Crystals of space group C2/m that contain sulfur compared by minimum direct gap and formation energy

This table summarises the minimum direct gap and formation energy of 11 crystals of space group C2/m that contain sulfur. The values are not measured but were calculated with r2SCAN in GPAW 26.7.0. The mean atomic mass given in the table is not a result of the calculations but follows directly from the formula.

| crystal | minimum direct gap (eV) | mean atomic mass (u) | formation energy (eV/atom) |
|---|---|---|---|
| Cd8Se5S3 | 0.190 | 87 | -0.68 |
| Pb5SeS4 | 0.645 | 124 | -0.68 |
| Pb4SeS3 | 0.646 | 125 | -0.68 |
| Pb4Te2SeS | 0.859 | 149 | -0.57 |
| Pb4Te3S | 0.972 | 155 | -0.53 |
| ZrPtSn2S8 | 1.065 | 65 | -0.78 |
| KAu3S2 | 1.518 | 116 | -0.38 |
| Li2ScSbS4 | 1.599 | 39 | -1.40 |
| Li2ScAsS4 | 2.080 | 33 | -1.34 |
| Li2ScBiS4 | 2.085 | 50 | -1.44 |
| Sr2SO5 | 3.564 | 36 | -2.46 |

The table shows a broad inverse tendency: where the mean atomic mass is higher, the minimum direct gap is usually smaller. Pb4Te3S departs from this tendency. Its mean atomic mass is higher than that of Cd8Se5S3 (155 u against 87 u), yet its minimum direct gap is larger (0.972 eV against 0.190 eV).

A similar exception is presented by Pb4Te2SeS and Pb5SeS4. Of the two, Pb4Te2SeS has the higher mean atomic mass (149 u and 124 u, respectively), while its minimum direct gap of 0.859 eV is nonetheless larger than the value of 0.645 eV obtained for Pb5SeS4. A mean minimum direct gap of 0.585 eV is found for the 4 crystals that contain selenium, as against 1.840 eV for the rest of the table. Of the crystals listed, Sr2SO5 has the largest minimum direct gap, at 3.564 eV, and Cd8Se5S3 the smallest minimum direct gap, at 0.190 eV. The series Li2ScAsS4 2.080 eV, Li2ScSbS4 1.599 eV, Li2ScBiS4 2.085 eV, in which one element descends its group, shows a minimum direct gap that changes direction along the way.